Band gaps for a set of crystals that contain gallium

We calculate the band gaps of 10 crystals that contain gallium. We use PBEsol and run the calculations in GPAW. The table below shows the results. We take the structures as relaxed with PBE. The mean atomic mass is not a calculated result. It follows from the formula alone.

| crystal | structure | band gap (eV) | mean atomic mass (u) |
|---|---|---|---|
| AlGa2As3 | I-4m2 | 0.61 | 65.20 |
| Ta2GaC | P6_3/mmc | 0.00 | 110.91 |
| Al2Ga3InAs6 | Cm | 0.18 | 68.96 |
| YAl2Ga2N5 | Cm | 1.81 | 35.24 |
| GaIn2Au3Sb2 | Pmm2 | 0.00 | 141.72 |
| Sc2GaFe3 | P6_3/mmc | 0.00 | 54.53 |
| LiMg6GaO8 | P4/mmm | 2.38 | 21.91 |
| Ga4As3P | Amm2 | 0.44 | 66.83 |
| Al3GaP2N2 | Pm | 0.56 | 30.08 |
| Al2Ga2SbAs2P | Amm2 | 0.24 | 62.00 |

As a rule, a larger band gap comes with a lower mean atomic mass. The rule is a tendency, not a law. Sc2GaFe3 has a band gap of 0.00 eV and a mean atomic mass of 54.53 u. Ga4As3P has a larger band gap, 0.44 eV. Its mean atomic mass, 66.83 u, is nonetheless higher. This pair goes against the trend.

PBEsol tends to give band gaps that are smaller than measured ones.